The table lists the band gap on the k-point mesh and lattice parameter a of 8 crystals of space group P4/mbm that contain cobalt, calculated with PBE+U in VASP 6.6.1. Zero stands for any gap under 0.1 eV. The mean atomic mass requires no calculation, since it is fixed by the chemical formula.

| crystal | gap on the k-point mesh (eV) | mean atomic mass (u) | a (Å) |
|---|---|---|---|
| Cs2RbCoF5 | 3.17 | 56.1 | 7.904 |
| Cs2KCoF5 | 3.17 | 51.0 | 7.837 |
| Rb3CoF5 | 3.14 | 45.6 | 7.559 |
| RbK2CoF5 | 3.09 | 35.3 | 7.302 |
| CsNa2CoF5 | 2.97 | 37.0 | 6.993 |
| Eu2Ga10Co3 | 0.00 | 78.5 | 8.713 |
| EuIn2Co4Ni5 | 0.00 | 75.9 | 8.369 |
| EuIn2Co9 | 0.00 | 76.0 | 8.276 |

- The lattice parameter a ranges from 6.993 Å for CsNa2CoF5 to 8.713 Å for Eu2Ga10Co3.
- A higher mean atomic mass generally goes with a larger lattice parameter a in this set.
- CsNa2CoF5 and RbK2CoF5 run counter to this trend. The mean atomic mass is 37.0 u for CsNa2CoF5 and 35.3 u for RbK2CoF5, whereas the lattice parameter a is 6.993 Å and 7.302 Å, so that the lattice parameter a of CsNa2CoF5 is smaller despite its higher mean atomic mass.
- Averaged over the 5 crystals that contain fluorine, the lattice parameter a is 7.519 Å. For the remaining crystals, the mean is 8.453 Å.